### Table: change in volume per atom, maximum gap near the Fermi level, substitution energy and distance to the site's neighbours for sodium-doped crystals

Runs with PBE in GPAW give the change in volume per atom, maximum gap near the Fermi level, substitution energy and distance to the site's neighbours of 6 sodium-doped crystals shown below.

\begin{tabular}{lrrrrrr}
\hline
crystal & crystal structure & defect & change in volume (\%) & max. gap near the Fermi level (eV) & substitution energy (eV) & mean distance to neighbours (Å) \\
\hline
PbF2 & fluorite & Na-doped, cell of 24 atoms & -3.42 & 4.4 & 1.0 & 2.64 \\
RbKH2 & R-3m & Na-doped, cell of 28 atoms & -2.65 & 3.1 & 0.3 & 2.71 \\
CaMgF4 & P4/mmm & Na-doped, cell of 24 atoms & -0.46 & 6.2 & 6.5 & 2.39 \\
CaCdF4 & P4/mmm & Na-doped, cell of 24 atoms & 0.35 & 4.7 & 1.3 & 2.47 \\
Li5CuCl6 & P3m1 & Na-doped, cell of 36 atoms & 1.97 & 1.7 & 0.3 & 2.64 \\
LiH & rock salt & Na-doped, cell of 54 atoms & 2.86 & 3.1 & 0.9 & 2.16 \\
\hline
\end{tabular}

At the top in maximum gap near the Fermi level stands Na-doped CaMgF4 with 6.2 eV, at the bottom Na-doped Li5CuCl6 with 1.7 eV. Crystals with a higher substitution energy tend to have a larger maximum gap near the Fermi level as well. The 3 crystals that contain fluorine have a mean maximum gap near the Fermi level of 5.1 eV, the rest 2.6 eV. These are neutral defects. Their energies count atoms as exchanged with the pure elements.